Calculated volume per atom, density and band gap of crystals that contain fluorine

We ran PBE+D3(BJ) calculations in CP2K on 9 crystals that contain fluorine and collected their volume per atom, density and band gap in the table below. Keep in mind that the mean atomic mass is fixed by the formula and is not an output of the calculations.

| crystal | structure | volume per atom (Å³) | density (g/cm³) | band gap (eV) | mean atomic mass (u) |
|---|---|---|---|---|---|
| NaHF2 | R-3m | 12.32 | 2.1 | 6.8 | 15.50 |
| AgF2 | Pbca | 14.39 | 5.6 | 0.0 | 48.62 |
| CsAs4F13 | I-4 | 17.13 | 3.7 | 5.2 | 37.75 |
| CuSnPF | P4/mmm | 17.36 | 5.6 | 0.0 | 58.06 |
| CuSbCl2F2 | Pmn2_1 | 17.58 | 4.6 | 0.8 | 49.03 |
| K2BiSbF12 | Cmmm | 17.92 | 3.7 | 2.8 | 39.81 |
| Hg2PF | R3m | 23.93 | 7.8 | 0.0 | 112.79 |
| BaSrIClF2 | Pm | 25.26 | 4.7 | 4.8 | 70.88 |
| K2ClF | Pma2 | 26.73 | 2.1 | 5.1 | 33.16 |

The density and the band gap mostly move in opposite directions here, with a few crystals out of step. Take CsAs4F13 (density 3.7 g/cm³, band gap 5.2 eV) and K2ClF (density 2.1 g/cm³, band gap 5.1 eV). The first has the higher density, but its band gap is larger, which goes against the trend.